Computed ionisation energy, effective electron mass and energy above the bulk across sheets that contain oxygen

Here are 8 sheets that contain oxygen, with their ionisation energy, effective electron mass and energy above the bulk as calculated with r2SCAN+D3(BJ) using GPAW.

```
crystal           form  ionisation energy (eV)  electron mass (mₑ)  energy above the bulk (J/m²)
BiClO     single layer                   7.693               0.288                         0.414
ZrMo2O8   single layer                   9.192               0.668                         0.474
PtO2          2 layers                   7.222               1.074                         0.515
SbPO4     single layer                   6.976               2.211                         0.489
ScHO2         2 layers                   5.621               0.957                         0.889
Ge3Sb2O9  single layer                   6.679               5.233                         0.633
Ge2CO2    single layer                   7.828               0.339                         0.452
CdH2O2        3 layers                   4.524               0.332                         0.606
```

Where the ionisation energy is higher, the energy above the bulk is mostly lower. Not every pair fits. With an ionisation energy of 9.192 eV, ZrMo2O8 is ahead of BiClO at 7.693 eV, but its energy above the bulk of 0.474 J/m² is higher than the 0.414 J/m² of BiClO. ZrMo2O8 tops the list for ionisation energy with 9.192 eV, while CdH2O2 comes last with 4.524 eV.